**Results for crystals of space group P-3m1 that contain nitrogen: lattice parameter a, bulk modulus, effective hole mass and density**

The lattice parameter a, bulk modulus, effective hole mass and density of 11 crystals of space group P-3m1 that contain nitrogen were computed at the PBE level with VASP. The table below gives the results. Compared with measurement, PBE volumes are usually a little larger and PBE densities a little lower.

| crystal | a (Å) | bulk modulus (GPa) | hole mass (mₑ) | density (g/cm³) |
|---|---|---|---|---|
| YGa2N3 | 3.22 | 176 | 0.685 | 6.542 |
| ScAlInN3 | 3.14 | 198 | 0.675 | 5.758 |
| ScGaInN3 | 3.19 | 185 | 0.655 | 6.570 |
| Sc2GaN3 | 3.16 | 200 | 0.608 | 5.100 |
| CaMg2N2 | 3.56 | 101 | 0.493 | 2.894 |
| Y2InN3 | 3.45 | 157 | 0.463 | 6.550 |
| YScInN3 | 3.36 | 170 | 0.429 | 6.149 |
| Sc2AlN3 | 3.11 | 211 | 0.429 | 4.183 |
| YAl2N3 | 3.11 | 200 | 0.425 | 4.865 |
| ScInN2 | 3.27 | 179 | 0.424 | 6.350 |
| Sc2InN3 | 3.25 | 186 | 0.411 | 5.675 |

The lattice parameter a mostly fell as the bulk modulus rose across the table. Sc2GaN3 and ScAlInN3 went against this tendency. Sc2GaN3 had the higher bulk modulus (200 GPa against 198 GPa), yet its lattice parameter a (3.16 Å) was larger than that of ScAlInN3 (3.14 Å). The series Sc2AlN3 211 GPa, Sc2GaN3 200 GPa, Sc2InN3 186 GPa differed in one element only, taken down a group, and the bulk modulus dropped at each step. For the 3 entries that contain aluminium, the mean bulk modulus came to 203 GPa. For the others it came to 169 GPa. The highest bulk modulus in the table belonged to Sc2AlN3 (211 GPa), the lowest to CaMg2N2 (101 GPa).